## Crystals that contain oxygen: mean nearest-neighbour distance, density and band gap

This table collects calculated mean nearest-neighbour distance, density and band gap for 9 crystals that contain oxygen, obtained with PBEsol in VASP.

| crystal | structure | mean nearest-neighbour distance (Å) | density (g/cm³) | band gap (eV) |
|---|---|---|---|---|
| PaO2 | fluorite | 2.335 | 11.14 | 0.00 |
| PbAsO3 | Fm-3m | 2.081 | 8.86 | 0.53 |
| Sr3HfMn2O9 | P4/mmm | 2.067 | 6.47 | 0.00 |
| Mn3Co3S2O4 | C2/m | 2.037 | 6.46 | 0.00 |
| Ba2ZrO4 | I4/mmm | 2.252 | 6.08 | 3.04 |
| MgZn3O4 | Imm2 | 1.980 | 5.23 | 1.09 |
| VIn2PO8 | Amm2 | 1.705 | 4.72 | 2.79 |
| Ca2ZnCl2O2 | I4/mmm | 2.314 | 3.67 | 1.89 |
| Rb2O | rutile | 2.760 | 3.47 | 0.21 |

The mean nearest-neighbour distance ranges from 1.705 Å for VIn2PO8 to 2.760 Å for Rb2O. Comparing the band gap with the mean nearest-neighbour distance across the table reveals no clear pattern.